The table below lists the surface energy, ionisation energy and electron affinity of 6 films with (010) faces that contain arsenic, calculated with PBEsol in CP2K 2026.2.

| crystal | crystal structure | film | surface energy (J/m²) | ionisation energy (eV) | electron affinity (eV) |
|---|---|---|---|---|---|
| In6SbAs5(010) | Cm | 6.5 Å | 0.56 | 4.6 | 4.4 |
| Ga5SbAs4(010) | Cm | 6.1 Å | 0.65 | 4.9 | 4.8 |
| TaNbAs2(010) | Imm2 | 3.4 Å | 1.95 | 5.0 | 4.9 |
| Ga2In2SbAs3(010) | Cm | 4.2 Å | 0.42 | 5.1 | 3.7 |
| AlIn2As2P(010) | Imm2 | 6.2 Å | 0.64 | 5.1 | 4.6 |
| AlIn3As2P2(010) | Cm | 10.4 Å | 0.64 | 5.2 | 4.3 |

TaNbAs2(010) has the largest electron affinity in the table, at 4.9 eV, and Ga2In2SbAs3(010) the smallest, at 3.7 eV. The electron affinity mostly rises along with the surface energy. AlIn3As2P2(010) does not fit this tendency. Its surface energy is higher than that of In6SbAs5(010) (0.64 J/m² against 0.56 J/m²), yet its electron affinity is smaller (4.3 eV against 4.4 eV).